A table of density and mean nearest-neighbour distance for crystals that contain nickel

The table below lists the density and mean nearest-neighbour distance of 14 crystals that contain nickel, and every value in it was calculated with r2SCAN in GPAW.

| crystal | density (g/cm³) | mean nearest-neighbour distance (Å) |
|---|---|---|
| HfNi (Cmcm) | 12.3 | 2.63 |
| NiPtGe2 (Pmc2_1) | 11.2 | 2.40 |
| NiCu (P4/mmm) | 9.3 | 2.47 |
| Co7Ni (Pmm2) | 9.1 | 2.46 |
| TiInNi2 (Heusler) | 8.3 | 2.63 |
| NiPdSiGe (Pmm2) | 8.1 | 2.37 |
| Zr2Ni (I4/mcm) | 7.3 | 2.71 |
| Ni3PdSi3Ge (Pm) | 7.0 | 2.31 |
| NiMoSi (half-Heusler) | 7.0 | 2.42 |
| CoNiSi4 (Pmmn) | 5.0 | 2.30 |
| RbNiF3 (cubic perovskite) | 5.0 | 2.20 |
| ScNiP (half-Heusler) | 4.9 | 2.45 |
| NiS2 (Pa-3) | 4.6 | 2.17 |
| K2NiF4 (I4/mmm) | 3.4 | 2.18 |

There is a clear trend between the mean nearest-neighbour distance and the density. On the whole, the crystals with a larger mean nearest-neighbour distance also show a higher density. We should not expect the rule to hold for every pair. For Zr2Ni and NiPtGe2, the mean nearest-neighbour distance values are 2.71 Å and 2.40 Å, so Zr2Ni has the larger one, but the density values are 7.3 g/cm³ and 11.2 g/cm³, and the density of Zr2Ni is lower.

Another case worth looking at is ScNiP, whose mean nearest-neighbour distance of 2.45 Å is larger than the 2.31 Å of Ni3PdSi3Ge, while its density of 4.9 g/cm³ is nevertheless lower than the 7.0 g/cm³ we find for Ni3PdSi3Ge. The mean nearest-neighbour distance of NiCu (2.47 Å) is almost equal to that of ScNiP (2.45 Å), and yet their values of density are clearly apart: 9.3 g/cm³ for NiCu and 4.9 g/cm³ for ScNiP.